## Density, formation energy and mean nearest-neighbour distance of crystals that contain niobium

For 19 crystals that contain niobium we calculated the density, formation energy and mean nearest-neighbour distance with PBEsol, using Quantum ESPRESSO 7.5. The results are collected in the table below.

| crystal | structure | density (g/cm³) | formation energy (eV/atom) | mean nearest-neighbour distance (Å) |
|---|---|---|---|---|
| NbVIr6 | Fm-3m | 19.0 | -0.535 | 2.715 |
| Nb3Ir | Pm-3n | 11.7 | -0.424 | 2.629 |
| RbLiNb2S6 | R32 | 3.8 | -0.945 | 2.486 |
| Hf2NbC2N | I4mm | 11.7 | -1.224 | 2.246 |
| Ta2NbN3 | Imm2 | 12.9 | -1.369 | 2.211 |
| TaNbC2 | C2/m | 11.3 | -0.667 | 2.209 |
| Ta2NbW3C6 | Cm | 13.8 | -0.226 | 2.200 |
| Nb3CO2 | P-3m1 | 8.2 | -1.292 | 2.197 |
| Ba2NbGaO6 | P4/mmm | 6.8 | -2.726 | 2.135 |
| TiNbC | P3m1 | 6.4 | -0.607 | 2.135 |
| SrNbO3 | Imma | 5.9 | -2.953 | 2.134 |
| Na2TaNbO6 | P4/mmm | 5.7 | -2.625 | 2.130 |
| TiNbN2 | I4_1/amd | 7.1 | -1.591 | 2.116 |
| La2Nb2O9 | C2/m | 5.3 | -2.801 | 2.002 |
| NbIn2SbO8 | P2 | 6.6 | -1.946 | 1.974 |
| NbV3O8 | Cmmm | 5.1 | -2.533 | 1.932 |
| Li6NbAsO8 | P2 | 3.9 | -2.174 | 1.931 |
| Nb2O5 | P2/m | 4.6 | -2.695 | 1.929 |
| Na2NbNO6 | R32 | 2.9 | -1.415 | 1.674 |

Of the crystals listed, Ta2NbW3C6 has the highest formation energy (-0.226 eV/atom) and SrNbO3 has the lowest formation energy (-2.953 eV/atom). Sorting by formation energy and by mean nearest-neighbour distance gives broadly similar orders, since crystals with a higher formation energy tend to have a larger mean nearest-neighbour distance. A counterexample: Na2NbNO6 (formation energy -1.415 eV/atom, mean nearest-neighbour distance 1.674 Å) and SrNbO3 (formation energy -2.953 eV/atom, mean nearest-neighbour distance 2.134 Å). The formation energy of Na2NbNO6 is higher, yet its mean nearest-neighbour distance is smaller. The 10 crystals that contain oxygen have a mean formation energy of -2.316 eV/atom. The others average -0.843 eV/atom.